### Computed maximum atomic spin moment and maximum atomic orbital moment, crystals that contain titanium

The table lists maximum atomic spin moment and maximum atomic orbital moment for 6 crystals that contain titanium, calculated with PBEsol+SOC in VASP. The crystal structures had been relaxed with r2SCAN before these calculations. The atomic mass column is taken from the formula and was not calculated.

```
crystal       structure  max. spin moment of an atom (μB)  mean atomic mass (u)  max. orbital moment of an atom (μB)
NaTi2O4            Pnma                             0.427                  26.1                                0.009
TiVO4             I-4m2                             0.933                  27.1                                0.049
TiCrSiC3           P3m1                             1.717                  27.3                                0.014
Ti3Al2Ni2Cu3       Amm2                             0.390                  50.6                                0.004
Ti3Co4           I4/mmm                             1.396                  54.2                                0.068
TiAg3          P6_3/mmc                             0.760                  92.9                                0.008
```

Crystals with a larger maximum atomic spin moment mostly have a larger maximum atomic orbital moment. The comparison between TiCrSiC3 and TiVO4 breaks the pattern. The maximum atomic spin moment is 1.717 μB for TiCrSiC3 and 0.933 μB for TiVO4, but the maximum atomic orbital moment of TiCrSiC3, 0.014 μB, is smaller than the 0.049 μB found for TiVO4. Ti3Co4 has the largest maximum atomic orbital moment (0.068 μB), Ti3Al2Ni2Cu3 the smallest (0.004 μB).